**Films with (10-10) faces: calculated work function and mean nearest-neighbour distance**

Here we look at 12 films with (10-10) faces. Their work function and mean nearest-neighbour distance, as listed below, are results of calculations with PBE, performed in VASP 6.6.1.

| crystal | crystal structure | film | work function (eV) | mean nearest-neighbour distance (Å) |
|---|---|---|---|---|
| MnTe(10-10) | NiAs type | 3.7 Å | 4.534 | 2.83 |
| Ti(10-10) | hcp | 7.6 Å | 3.817 | 2.80 |
| Al2Si(10-10) | CdI2 type | 12.3 Å | 4.215 | 2.69 |
| Re(10-10) | P6_3/mmc | 9.6 Å | 4.851 | 2.68 |
| YAlNi(10-10) | P-62m | 18.1 Å | 3.027 | 2.66 |
| Pd3P2Te4(10-10) | – | 11 Å, P at the surface | 5.141 | 2.55 |
| Al2Ni(10-10) | – | 7 Å, Ni at the surface | 4.509 | 2.51 |
| Ni2Pd(10-10) | CdI2 type | 9.1 Å | 4.813 | 2.46 |
| VP(10-10) | NiAs type | 13.6 Å | 4.771 | 2.36 |
| Ti2AlC(10-10) | P6_3/mmc | 8.0 Å | 3.843 | 2.25 |
| Hf2TiCN2(10-10) | P-3m1 | 11.0 Å | 3.644 | 2.12 |
| Al2InN3(10-10) | P-3m1 | 7.9 Å | 4.588 | 1.94 |

If we compare mean nearest-neighbour distance and work function, no consistent pattern emerges in this set. Of the crystals in the table, Pd3P2Te4(10-10) has the largest work function, 5.141 eV, and YAlNi(10-10) has the smallest, 3.027 eV. If we separate the 3 crystals that contain titanium from the rest, we find an average work function of 3.768 eV for this group and 4.494 eV for the remaining crystals.